### Table of net spin moments per atom for crystals that contain platinum

This table lists the net spin moments per atom of 16 crystals that contain platinum, calculated with PBEsol in Quantum ESPRESSO. For the structures, we relied on a prior relaxation with PBE. The mean atomic mass isn't a calculated result. It follows directly from the formula.

```
crystal,structure,net moment per atom (μB),mean atomic mass (u)
MnFeNi9Pt,P4mm,1.02,69.51
FeNi9PdPt,P4mm,0.78,73.80
FeNi9Pt2,Cmmm,0.82,81.19
Ni9PdPt2,Cmmm,0.64,85.40
Mn3Pt,Cu3Au type,0.49,89.97
Mn2NiPt,I4/mmm,2.19,90.91
VPtSi,half-Heusler,0.33,91.37
V2NiPt3Si2,Pm,0.06,100.25
Ni2Pt,I4/mmm,0.58,104.16
Ni2Pt,C2/m,0.60,104.16
MnFePd9Pt,P3m1,0.85,105.30
Mn6NiPt5,Pmmm,2.19,113.64
Fe2Ni2PdPt3,Pmm2,1.17,115.09
FeCoNi2PdPt3,Pmm2,1.02,115.48
NiPt,P3m1,0.51,126.89
Ag2PtIr,Pmm2,0.05,150.76
```

- Mn2NiPt and VPtSi nearly match in mean atomic mass (90.91 u and 91.37 u), while their values of net spin moment per atom, 2.19 μB and 0.33 μB, are clearly apart.
- Sorting by mean atomic mass doesn't bring the net spin moment per atom into any clear order here.
- For the 5 crystals that contain manganese, the mean net spin moment per atom comes to 1.35 μB. The remaining crystals average 0.60 μB.